We calculated the electron affinity, minimum direct gap and ionisation energy of 12 films with (11-20) faces with PBE, using GPAW, and collect the results in the table below. The crystal structures used in these calculations had been relaxed beforehand with PBEsol.

| crystal | crystal structure | film | electron affinity (eV) | minimum direct gap (eV) | ionisation energy (eV) |
|---|---|---|---|---|---|
| AlGaInP3(11-20) | P3m1 | 5.9 Å | 4.802 | 0.7 | 5.4 |
| In2TlP3(11-20) | P3m1 | 6.3 Å | 4.384 | 1.0 | 5.1 |
| ZnHgSe2(11-20) | P3m1 | 8.3 Å | 4.285 | 1.3 | 5.6 |
| InAuTe2(11-20) | R3m | 6.8 Å | 4.207 | 0.4 | 4.5 |
| CdS(11-20) | wurtzite | 8.2 Å | 4.199 | 1.9 | 6.1 |
| ScAgS2(11-20) | R3m | 5.5 Å | 4.064 | 1.6 | 5.6 |
| ScCuS2(11-20) | P3m1 | 5.6 Å | 3.974 | 1.1 | 4.9 |
| Ga2AsP(11-20) | P3m1 | 9.8 Å | 3.847 | 1.6 | 5.2 |
| SnPbSe2(11-20) | R-3m | 8.5 Å | 3.712 | 0.8 | 4.5 |
| LiScS2(11-20) | P-6m2 | 8.7 Å | 3.498 | 1.7 | 5.1 |
| Zn2PI(11-20) | R3m | 8.1 Å | 3.446 | 2.0 | 5.4 |
| GaAlN2(11-20) | P3m1 | 9.4 Å | 3.431 | 2.4 | 5.8 |

In general, the minimum direct gap decreases as the electron affinity increases, so that a larger electron affinity mostly goes with a smaller minimum direct gap. For CdS(11-20) and SnPbSe2(11-20) the trend is reversed: CdS(11-20) has the larger electron affinity of the two (4.199 eV against 3.712 eV), while its minimum direct gap is larger (1.9 eV against 0.8 eV). Another deviation is found when In2TlP3(11-20) is compared with InAuTe2(11-20). The larger electron affinity belongs to In2TlP3(11-20) (4.384 eV, compared with 4.207 eV for InAuTe2(11-20)), but the minimum direct gap of In2TlP3(11-20), 1.0 eV, is larger than that of InAuTe2(11-20), 0.4 eV. Although the electron affinity is almost identical for InAuTe2(11-20) (4.207 eV) and CdS(11-20) (4.199 eV), the minimum direct gap differs markedly, at 0.4 eV and 1.9 eV, respectively.